The entries of the following table give the effective electron mass, band gap and effective hole mass of 6 crystals that contain calcium, as computed with AM05 in VASP. The crystal structures were not relaxed with the method used for the properties but, in a preceding step, with r2SCAN. Unlike the other columns, the mean atomic mass does not come from the calculations. It is fixed by the formula of each crystal.

| crystal | structure | electron mass (mₑ) | band gap (eV) | mean atomic mass (u) | hole mass (mₑ) |
|---|---|---|---|---|---|
| CaMg3C8 | Immm | 0.462 | 1.93 | 17.42 | 1.378 |
| CaAlNO | Pmc2_1 | 0.368 | 1.89 | 24.27 | 1.198 |
| CaMoO4 | I4_1/a | 2.594 | 3.38 | 33.34 | 2.162 |
| CaZrO3 | Cmcm | 0.647 | 3.56 | 35.86 | 1.015 |
| CaBi2O6 | Pmn2_1 | 1.005 | 0.58 | 61.56 | 3.485 |
| CaCdBi4O12 | Pm | 0.616 | 0.40 | 65.58 | 2.282 |

- In these crystals, a larger effective hole mass generally goes along with a smaller band gap.
- The trend does not hold for every pair. For CaMoO4 the effective hole mass is 2.162 mₑ, larger than the 1.198 mₑ of CaAlNO, but the band gap of CaMoO4 is 3.38 eV, which is larger than the 1.89 eV found for CaAlNO.
- At 3.485 mₑ, the effective hole mass of CaBi2O6 is largest among these crystals, and at 1.015 mₑ, that of CaZrO3 is smallest.